**The shear modulus, bulk modulus and density of crystals of space group C2/m that contain nitrogen as calculated**

Listed here are the shear modulus, bulk modulus and density of 13 crystals of space group C2/m that contain nitrogen, each value calculated with PET-MAD-S 1.6+D3(BJ) in UPET 0.3.1.

```
crystal     shear modulus (GPa)  bulk modulus (GPa)  density (g/cm³)
Y6AlGaN8                     88               170.5              5.9
Sr2TaInN4                    98               161.2              7.9
ScBiN2                      100               149.7              8.5
Y6AlInN8                    100               163.8              6.1
Y6ScAlN8                    109               163.8              5.6
Y2ScInN4                    109               173.6              6.2
Y2Sc2InN5                   119               167.3              5.9
YSc2Al2N5                   140               199.2              4.7
Y2Sc5N7                     151               178.5              4.9
Sc5InN6                     151               198.8              5.2
YSc5N6                      161               189.5              4.7
Sc5AlN6                     171               212.4              4.4
Sc2Al2GaN5                  172               229.0              4.9
```

Where the bulk modulus is higher, the density tends to be lower. One deviation concerns Y2ScInN4 and Y6ScAlN8: with 173.6 GPa against 163.8 GPa, Y2ScInN4 has the higher bulk modulus, yet its density, 6.2 g/cm³, is higher than the 5.6 g/cm³ of Y6ScAlN8.